# Crystals of two elements: formation energy and volume per atom

All of the numbers in the following table come from calculations with MS-PBEl, run in VASP 6.6.1. They give the formation energy and volume per atom of 8 crystals of two elements.

| crystal | formation energy (eV/atom) | volume per atom (Å³) |
|---|---|---|
| Cu3As (Pm-3n) | 0.08 | 12.87 |
| CuAu3 (Pmm2) | −0.01 | 15.86 |
| TaMo5 (P4/mmm) | −0.09 | 15.90 |
| BAs (zinc blende) | −0.10 | 13.87 |
| VMo3 (Fm-3m) | −0.11 | 15.00 |
| V2Ga (I4/mmm) | −0.26 | 13.81 |
| AlNi4 (I4/m) | −0.31 | 10.89 |
| Ta2S5 (C2/m) | −0.61 | 31.48 |

It is worth checking whether the formation energy and the volume per atom are related, but in this table there is no clear connection between them. Reading down the column, we find that the volume per atom is largest for Ta2S5, at 31.48 Å³, and smallest for AlNi4, at 10.89 Å³.